## Computed formation energy and Fermi velocity for a set of crystals that contain tellurium

We collect here the formation energy and Fermi velocity of 12 crystals that contain tellurium. Each value was computed with PBE using CP2K 2026.2.

| crystal | formation energy (eV/atom) | mean Fermi velocity (×10⁵ m/s) |
|---|---|---|
| AgSnTeSe (R3m) | -0.2406 | 7.919 |
| AuSnTeSe (R3m) | -0.1722 | 7.802 |
| PtTe (R-3m) | -0.2601 | 7.541 |
| CuSnTeSe (R3m) | -0.1746 | 6.796 |
| CrAuTe2 (P-3m1) | -0.0804 | 5.252 |
| Zn2TeSe (P-6m2) | -0.2677 | 5.015 |
| PtTe2 (CdI2 type) | -0.4303 | 4.769 |
| LuTe (NiAs type) | -1.1170 | 4.030 |
| YTe (NiAs type) | -1.3448 | 3.699 |
| Cd2TeO (P3m1) | -0.5664 | 3.513 |
| YAuTeO (P3m1) | -1.3351 | 2.891 |
| ScAuTe2 (R3m) | -0.6292 | 2.443 |

- The data show a tendency for the formation energy and the Fermi velocity to move together. A crystal with a higher formation energy mostly has a higher Fermi velocity.
- The trend does not hold for CrAuTe2 relative to AgSnTeSe. The formation energy is higher for CrAuTe2 (-0.0804 eV/atom) than for AgSnTeSe (-0.2406 eV/atom). The Fermi velocity of CrAuTe2 (5.252 ×10⁵ m/s) is nonetheless lower than that of AgSnTeSe (7.919 ×10⁵ m/s).
- ScAuTe2 likewise breaks the pattern relative to YTe. It has the higher formation energy of the two, -0.6292 eV/atom compared with -1.3448 eV/atom. Its Fermi velocity is nonetheless lower, 2.443 ×10⁵ m/s compared with 3.699 ×10⁵ m/s.
- In the series CuSnTeSe 6.796 ×10⁵ m/s, AgSnTeSe 7.919 ×10⁵ m/s, AuSnTeSe 7.802 ×10⁵ m/s, one element moves down a group while the rest stays fixed. The Fermi velocity does not change in one direction along it.
- The mean Fermi velocity is 7.506 ×10⁵ m/s over the 3 crystals that contain tin. Over all other crystals it is 4.350 ×10⁵ m/s.
- Of the crystals listed, AgSnTeSe has the highest Fermi velocity, at 7.919 ×10⁵ m/s. The lowest Fermi velocity belongs to ScAuTe2, at 2.443 ×10⁵ m/s.